Here the calculated band gap and effective electron mass are shown for 8 crystals that contain chlorine. The values come from TPSS calculations carried out in Quantum ESPRESSO. Before these calculations, the structures had been relaxed with a different method, r2SCAN. The mean atomic mass follows from the formula of each crystal, so it is known before any calculation is run.

```
crystal,structure,band gap (eV),mean atomic mass (u),electron mass (mₑ)
CsCuCl2,Cmcm,2.2,66.8,0.4
NaAgCl2,P3m1,2.2,50.4,0.4
RbICl2,R-3m,2.3,70.8,1.1
CsICl2,R-3m,2.4,82.7,1.1
KICl2,R-3m,2.3,59.2,1.1
Li5PS4Cl2,Amm2,3.0,22.1,1.2
CsKNaYCl6,F-43m,5.4,49.7,1.6
Cs2TiCl6,Fm-3m,2.5,58.5,3.1
```

In this table, a larger effective electron mass mostly goes along with a larger band gap. This does not hold for Cs2TiCl6 and Li5PS4Cl2. Although Cs2TiCl6 has the larger effective electron mass of the two (3.1 mₑ against 1.2 mₑ), its band gap is smaller, at 2.5 eV against 3.0 eV.